### Formation energy, minimum optical phonon frequency and maximum zone-centre phonon frequency without LO shift across a set of crystals of space group P-3m1

Calculated values of formation energy, minimum optical phonon frequency and maximum zone-centre phonon frequency without LO shift for 6 crystals of space group P-3m1 are collected in the table. The calculations used PBE in CP2K.

\begin{tabular}{lrrr}
\hline
crystal & formation energy (eV/atom) & min. optical phonon at Γ (cm⁻¹) & max. phonon at Γ, no LO shift (cm⁻¹) \\
\hline
Rb2PtGe2 & -0.053 & 13 & 373.79 \\
Al3Ag2 & 0.041 & 64 & 279.69 \\
ZnSn2S3 & -0.403 & -153 & 240.45 \\
ZnSn2Se3 & -0.392 & -129 & 156.33 \\
Sn2PbSe3 & -0.482 & 11 & 153.61 \\
KTlCl2 & -1.493 & 29 & 147.44 \\
\hline
\end{tabular}

Al3Ag2 shows the highest formation energy here (0.041 eV/atom), KTlCl2 the lowest (-1.493 eV/atom). In most cases, the formation energy is higher where the maximum zone-centre phonon frequency without LO shift is higher. Against the trend, the formation energy of Rb2PtGe2 (-0.053 eV/atom) is lower than that of Al3Ag2 (0.041 eV/atom), even though the maximum zone-centre phonon frequency without LO shift of Rb2PtGe2 is higher, 373.79 cm⁻¹ against 279.69 cm⁻¹. Imaginary phonon frequencies are written in the table as negative numbers. If any are present, the structure is not stable in the form shown.